Table of mean nearest-neighbour distance and density: crystals that contain indium

For 7 crystals that contain indium, the table shows mean nearest-neighbour distance and density. These are results of PBEsol calculations run in VASP 6.6.1. Unlike the other columns, mean atomic mass follows from the formula alone.

```
crystal,structure,mean atomic mass (u),mean nearest-neighbour distance (Å),density (g/cm³)
Hf2In3Au3,Amm2,161.54,2.89,13.8
InAg9AuSb,Pm,117.03,2.87,11.0
LiIn2BiSe2,I-4m2,100.58,2.63,5.7
Al2GaIn3Sb6,P-4m2,99.89,2.71,5.2
In3IO4,P4/mmm,66.92,2.31,6.7
Al2In4SbN5,Cm,58.75,2.05,5.9
Al4GaInAs2P4,C2,47.18,2.40,3.6
```

A higher density tends to go with a higher mean atomic mass, though not in every case. In3IO4 goes against this. Its density is higher than that of LiIn2BiSe2 (6.7 g/cm³ against 5.7 g/cm³), yet its mean atomic mass is lower (66.92 u against 100.58 u). Volume per atom explains it. For LiIn2BiSe2 it is 29.40 Å³, for In3IO4 only 16.53 Å³. Since density is mean atomic mass divided by this volume, LiIn2BiSe2 ends up less dense even with its heavier atoms. Among the crystals, the 3 that contain aluminium average 4.9 g/cm³ in density. The others average 9.3 g/cm³. Hf2In3Au3 has the highest density in the table, at 13.8 g/cm³, and Al4GaInAs2P4 the lowest, at 3.6 g/cm³.